**Screening of crystals of three elements by density of states near the Fermi level, degree of spin polarisation near the Fermi level and net spin moment per atom**

Using VASP with revTPSS, we computed the density of states near the Fermi level, degree of spin polarisation near the Fermi level and net spin moment per atom for a set of 10 crystals of three elements, listed in the table that follows. We took structures that had already been relaxed with r2SCAN. Mean atomic masses are included for reference. They come from the formulas, not from the calculations.

| crystal | DOS within 0.2 eV of the Fermi level (states/eV per atom) | mean atomic mass (u) | degree of spin polarisation (%) | net moment per atom (μB) |
|---|---|---|---|---|
| MnCoPt6 (P4/mmm) | 0.9 | 160.5 | 3 | 0.92 |
| MnPtAs (P4_2/mmc) | 0.4 | 108.3 | 6 | 1.51 |
| MnPtGe (P4_2/mmc) | 0.4 | 107.5 | 6 | 1.41 |
| MnFe3Co2 (P-3m1) | 0.7 | 56.7 | 9 | 2.36 |
| MnPtSb (P4_2/mmc) | 0.4 | 123.9 | 11 | 1.51 |
| Ti3VN4 (Pm-3m) | 0.6 | 31.3 | 29 | 0.15 |
| Fe3Co3Pt2 (P-4m2) | 0.9 | 91.8 | 61 | 1.81 |
| Fe3Co2Pd (P-3m1) | 1.1 | 65.3 | 73 | 2.12 |
| LaTiO3 (P3m1) | 0.4 | 47.0 | 100 | 0.20 |
| MnHO2 (Cmcm) | 0.3 | 22.0 | 100 | 1.00 |

- The mean degree of spin polarisation near the Fermi level is 17 % among the 5 crystals that contain platinum and 62 % among the rest.
- Crystals with a higher degree of spin polarisation near the Fermi level mostly have a lower mean atomic mass, though the trend is not strict.
- An exception to this trend shows up with MnPtSb and MnPtGe. Although MnPtSb has the higher degree of spin polarisation near the Fermi level of the two (11 % against 6 %), its mean atomic mass is higher, at 123.9 u against 107.5 u.
- The same happens with Fe3Co3Pt2 and MnFe3Co2. Although Fe3Co3Pt2 has the higher degree of spin polarisation near the Fermi level of the two (61 % versus 9 %), its mean atomic mass is higher, with 91.8 u for Fe3Co3Pt2 against 56.7 u for MnFe3Co2.